Band gap and effective electron mass of crystals that contain barium

This table covers 7 crystals that contain barium. It gives their band gap and effective electron mass, calculated with LAK. The program was VASP 6.6.1. Before these calculations, the structures were relaxed with r2SCAN. Mean atomic mass comes from the chemical formula alone, not from the calculations.

| crystal | structure | band gap (eV) | mean atomic mass (u) | electron mass (mₑ) |
|---|---|---|---|---|
| BaSrHf2O6 | Fm-3m | 4.49 | 67.8 | 0.49 |
| Ba3Zr2HfO9 | Cmmm | 4.00 | 61.1 | 0.53 |
| BaSrZrTiO6 | Pm | 3.03 | 46.0 | 2.36 |
| BaSrPt2O6 | P-6m2 | 2.15 | 71.1 | 0.90 |
| Ba2TiPbO6 | Amm2 | 1.02 | 62.6 | 0.45 |
| BaSrHfTiO6 | Pmmm | 2.98 | 54.7 | 0.75 |
| BaGe2O5 | P-1 | 3.19 | 45.3 | 0.34 |

There is no clear link between the mean atomic mass and the band gap in these data. The band gap ranges from 1.02 eV for Ba2TiPbO6 to 4.49 eV for BaSrHf2O6.